For this exercise I calculated the Poisson's ratio, longitudinal speed of sound and Young's modulus of 11 crystals of space group I-4 with PBEsol, running GPAW 26.7.0, and collected the results in the table below. The mean atomic mass column is taken from the formula, not from the calculations.

```json
[
  {"crystal": "Be2SiGeP4", "Poisson's ratio": 0.21, "longitudinal speed of sound (km/s)": 7.9, "mean atomic mass (u)": 30, "Young's modulus (GPa)": 162.21},
  {"crystal": "YV2InO8", "Poisson's ratio": 0.36, "longitudinal speed of sound (km/s)": 6.4, "mean atomic mass (u)": 36, "Young's modulus (GPa)": 132.71},
  {"crystal": "Al4SbAs2P", "Poisson's ratio": 0.27, "longitudinal speed of sound (km/s)": 5.8, "mean atomic mass (u)": 51, "Young's modulus (GPa)": 95.44},
  {"crystal": "Al4GaAs5", "Poisson's ratio": 0.27, "longitudinal speed of sound (km/s)": 5.6, "mean atomic mass (u)": 55, "Young's modulus (GPa)": 100.57},
  {"crystal": "Cd2SiGeP4", "Poisson's ratio": 0.29, "longitudinal speed of sound (km/s)": 5.5, "mean atomic mass (u)": 56, "Young's modulus (GPa)": 100.00},
  {"crystal": "Li2ZnSiS4", "Poisson's ratio": 0.31, "longitudinal speed of sound (km/s)": 5.5, "mean atomic mass (u)": 29, "Young's modulus (GPa)": 54.12},
  {"crystal": "Al2CuAgTe4", "Poisson's ratio": 0.33, "longitudinal speed of sound (km/s)": 3.9, "mean atomic mass (u)": 92, "Young's modulus (GPa)": 56.45},
  {"crystal": "LiGa2AgSe4", "Poisson's ratio": 0.34, "longitudinal speed of sound (km/s)": 3.8, "mean atomic mass (u)": 71, "Young's modulus (GPa)": 46.86},
  {"crystal": "LiGa2CuTe4", "Poisson's ratio": 0.31, "longitudinal speed of sound (km/s)": 3.5, "mean atomic mass (u)": 90, "Young's modulus (GPa)": 48.25},
  {"crystal": "AlInAg2Te4", "Poisson's ratio": 0.35, "longitudinal speed of sound (km/s)": 3.5, "mean atomic mass (u)": 108, "Young's modulus (GPa)": 43.59},
  {"crystal": "LiZnPSe4", "Poisson's ratio": 0.31, "longitudinal speed of sound (km/s)": 3.2, "mean atomic mass (u)": 60, "Young's modulus (GPa)": 29.97}
]
```

As a rule, where the longitudinal speed of sound is higher, the Young's modulus is higher too. Not every pair fits. The Young's modulus of Al4SbAs2P is lower than that of Al4GaAs5 (95.44 GPa against 100.57 GPa), although the longitudinal speed of sound of Al4SbAs2P is higher (5.8 km/s against 5.6 km/s). A mean Young's modulus of 44.80 GPa holds for the 4 crystals that contain lithium, and one of 98.71 GPa for all others. Of all entries, Be2SiGeP4 has the highest Young's modulus, at 162.21 GPa, and LiZnPSe4 the lowest, at 29.97 GPa.